Selenium vacancies in crystals that contain selenium: calculated defect formation energy and maximum shift of a host atom

For 10 selenium vacancies in crystals that contain selenium, the defect formation energy and maximum shift of a host atom given below were computed with the unnamed code at the r2SCAN level.

```
crystal        crystal structure                                       defect  defect formation energy (eV)  max. shift of a host atom (Å)
Cd6Se5S                       R3   Se vacancy (site 2 of 3), cell of 23 atoms                           3.1                          0.753
ZrSeS                          –          Se vacancy, sheet, cell of 35 atoms                           3.0                          0.411
Zn3Hg3Te2Se3S               P31m                 Se vacancy, cell of 35 atoms                           1.4                          2.191
ZnHg3Se2S2                  Pmm2                 Se vacancy, cell of 31 atoms                           1.5                          0.827
GaCuHg2Se4                 I-42m                 Se vacancy, cell of 31 atoms                           2.0                          0.853
Ga2Se3                    I4_1md   Se vacancy (3-fold site), cell of 39 atoms                           1.2                          1.062
TaNb3Se8                    P2/m   Se vacancy (site 4 of 4), cell of 23 atoms                           2.6                          0.418
ThGeSe                    I4/mmm                 Se vacancy, cell of 29 atoms                           4.5                          0.062
Cd3Hg2Se2S3                  R3m  Se vacancy (next to 4 Cd), cell of 39 atoms                           3.0                          0.755
Zn2SeS                       R3m                 Se vacancy, cell of 27 atoms                           3.5                          0.603
```

The data indicate an inverse tendency: where the defect formation energy is higher, the maximum shift of a host atom is mostly smaller. A counterexample is given by the Se vacancy in Cd6Se5S and the Se vacancy in TaNb3Se8. With a defect formation energy of 3.1 eV, the Se vacancy in Cd6Se5S exceeds the Se vacancy in TaNb3Se8 (2.6 eV) in this respect, but its maximum shift of a host atom, 0.753 Å, is larger than the 0.418 Å found for the Se vacancy in TaNb3Se8. The 4 crystals that contain mercury have a mean defect formation energy of 2.0 eV, compared with 3.0 eV for the remaining entries. The defect formation energy ranges from 1.2 eV for the Se vacancy in Ga2Se3 to 4.5 eV for the Se vacancy in ThGeSe.

The defects considered are neutral. Their energies are given for atoms exchanged with the pure elements.